Sheets that contain sulfur compared by layer spacing and density of states near the Fermi level

This table holds 12 sheets that contain sulfur. Each row gives the layer spacing and density of states near the Fermi level, calculated with LDA in SIESTA.

\begin{tabular}{lrrr}
\hline
crystal & form & layer spacing (Å) & DOS within 0.2 eV of the Fermi level (states/eV per atom) \\
\hline
GaIn2S4 & 2 layers & 12.3835 & 0.43 \\
Nb2CS2 & 2 layers & 8.4137 & 0.27 \\
Pt2TeS & 4 layers & 6.4084 & 0.52 \\
ReMoS4 & 2 layers & 5.9346 & 0.44 \\
NbS2 & 4 layers & 5.8988 & 0.57 \\
VSeS & 2 layers & 5.8922 & 0.83 \\
TaS2 & parallel, S over a hollow & 5.8491 & 0.72 \\
TaWS4 & 2 layers & 5.8329 & 0.31 \\
VMoS4 & 2 layers & 5.8102 & 0.53 \\
TiSeS & 3 layers & 5.6570 & 0.24 \\
Cu2TeS & 2 layers & 5.5796 & 0.60 \\
TiS2 & 5 layers & 5.4526 & 0.21 \\
\hline
\end{tabular}

We find no clear link between the density of states near the Fermi level and the layer spacing in these crystals. TiS2 shows the lowest density of states near the Fermi level, 0.21 states/eV per atom. VSeS shows the highest, 0.83 states/eV per atom.